# Calculated ionisation energy and minimum direct gap of sheets that contain copper

Calculated with PBEsol in GPAW, the ionisation energy and minimum direct gap of 7 sheets that contain copper are collected in the table below.

\begin{tabular}{lrr}
\hline
crystal & ionisation energy (eV) & minimum direct gap (eV) \\
\hline
CuCl & 5.423 & 1.373 \\
CuTe2Br & 5.112 & 1.161 \\
CuTe2I & 5.126 & 1.187 \\
CuBr & 5.223 & 1.646 \\
CuI & 4.716 & 2.067 \\
CuBiCl4 & 4.985 & 0.755 \\
CuSbBr4 & 4.813 & 0.545 \\
\hline
\end{tabular}

The highest ionisation energy in the table belongs to CuCl (5.423 eV), the lowest to CuI (4.716 eV). The ionisation energy gives no clear indication of the minimum direct gap here.